# Band gap, elastic constant C11 and elastic constant C33 of crystals that contain tin, calculated values

For 6 crystals that contain tin, the band gap, elastic constant C11 and elastic constant C33 given below were calculated at the PBE level using the unnamed plane-wave code.

| crystal | band gap (eV) | C11 (GPa) | C33 (GPa) |
|---|---|---|---|
| GeSnC2 (R3m) | 1.22 | 292 | 336.4 |
| CeSnO4 (I4_1/amd) | 1.56 | 214 | 247.1 |
| Sn3N4 (P31c) | 0.15 | 171 | 177.3 |
| Ni6Sn2P (P-62m) | 0.00 | 214 | 162.9 |
| GeSn2C (P-4m2) | 0.00 | 112 | 107.9 |
| Sn3As4 (P6_3/m) | 0.00 | 41 | 58.5 |

Crystals with a larger band gap tend to have a higher elastic constant C33 as well. The tendency does not hold for CeSnO4 compared with GeSnC2. Although the band gap of CeSnO4 is larger, 1.56 eV as opposed to 1.22 eV, its elastic constant C33 of 247.1 GPa is lower than the 336.4 GPa of GeSnC2.